Maximum zone-centre phonon frequency without LO shift, volume per atom and minimum optical phonon frequency computed for crystals of space group R-3m

We used CP2K with PBE+D3 to calculate the maximum zone-centre phonon frequency without LO shift, volume per atom and minimum optical phonon frequency of 13 crystals of space group R-3m, and the table summarizes what came out.

```
crystal     max. phonon at Γ, no LO shift (cm⁻¹)  volume per atom (Å³)  min. optical phonon at Γ (cm⁻¹)
Sr2Zn4InTl                                151.33                23.282                            47.46
Sb2Te3                                    162.31                32.821                            50.78
Sb2TeSe2                                  188.48                28.940                            56.39
In2Se3                                    196.63                25.804                           −66.43
LiSbTe2                                   212.19                28.182                            20.35
K4HgAs2                                   220.97                38.533                            30.73
LiSbSe2                                   253.38                23.106                            50.39
Bi2S3                                     263.10                26.061                            43.37
Sb2S3                                     286.21                24.407                            57.55
LiSbS2                                    294.23                20.332                            47.12
SiGe                                      465.77                21.883                            77.92
Li7Cu2N3                                  835.35                10.677                          −200.74
SiC                                       893.86                10.955                           204.04
```

There is a general tendency for the volume per atom to be smaller where the maximum zone-centre phonon frequency without LO shift is higher. A counterexample is K4HgAs2, whose maximum zone-centre phonon frequency without LO shift (220.97 cm⁻¹) is higher than that of Sr2Zn4InTl (151.33 cm⁻¹) but whose volume per atom (38.533 Å³) is larger than the value for Sr2Zn4InTl (23.282 Å³). The maximum zone-centre phonon frequency without LO shift is highest for SiC (893.86 cm⁻¹) and lowest for Sr2Zn4InTl (151.33 cm⁻¹). Going down the group in the series LiSbS2 294.23 cm⁻¹, LiSbSe2 253.38 cm⁻¹, LiSbTe2 212.19 cm⁻¹, the maximum zone-centre phonon frequency without LO shift falls at every step. In the phonon table, negative frequencies stand for imaginary ones, and an imaginary frequency means that the structure is not stable in this form.